**Density and mean nearest-neighbour distance of crystals that contain arsenic**

For 9 crystals that contain arsenic we have calculated the density and mean nearest-neighbour distance with LDA, and the runs were done in Quantum ESPRESSO. The results are tabulated below.

| crystal | structure | density (g/cm³) | mean nearest-neighbour distance (Å) |
|---|---|---|---|
| TiAs | NiAs type | 6.099 | 2.557 |
| Mo2AsPO | P2/m | 6.305 | 2.075 |
| Nb2Fe2SbAs | P-4m2 | 8.726 | 2.472 |
| In3AsP2 | P3m1 | 5.219 | 2.542 |
| Zn4AsPH2O10 | P1 | 4.583 | 1.560 |
| Al3As2P | I-4m2 | 3.359 | 2.402 |
| Al6Sb2As3P | Pmm2 | 3.840 | 2.478 |
| AlInSbAs | P3m1 | 5.080 | 2.585 |
| ScNiAs | half-Heusler | 6.398 | 2.469 |

Of the crystals listed, Nb2Fe2SbAs has the highest density, at 8.726 g/cm³, whilst Al3As2P has the lowest, at 3.359 g/cm³. Sorting by density does not bring the mean nearest-neighbour distance into any recognisable order here. The 3 crystals that contain aluminium have a mean density of 4.093 g/cm³, against 6.222 g/cm³ for the others.